**Point defects in crystals that contain rhodium: change in volume per atom and distance to the site's neighbours**

This screening covers 7 point defects in crystals that contain rhodium. For each crystal, the change in volume per atom and distance to the site's neighbours were computed at the PET-OMat-S level using UPET 0.3.1.

```
crystal  crystal structure                      defect  change in volume (%)  mean distance to neighbours (Å)
Rh                     fcc  Mn-doped, cell of 27 atoms                  -0.5                            2.674
YRh2           cubic Laves                      25% La                   1.7                            3.198
MgRh2O4             spinel  Ir-doped, cell of 28 atoms                   0.5                            2.084
CoRh               WC type  Ni-doped, cell of 36 atoms                   0.0                            2.628
Al2CoRh             P4/mmm                    12.5% Ni                   0.2                            2.510
AlCo2Rh               Pmmm                    12.5% Ag                   0.9                            2.664
Al6CoRh              P-6m2  Si-doped, cell of 32 atoms                  -0.4                            2.371
```

The data give no sign of a systematic connection between change in volume per atom and distance to the site's neighbours. The distance to the site's neighbours of YRh2 with 25% La is the largest in this set, at 3.198 Å. At the other end, Ir-doped MgRh2O4 has a distance to the site's neighbours of 2.084 Å.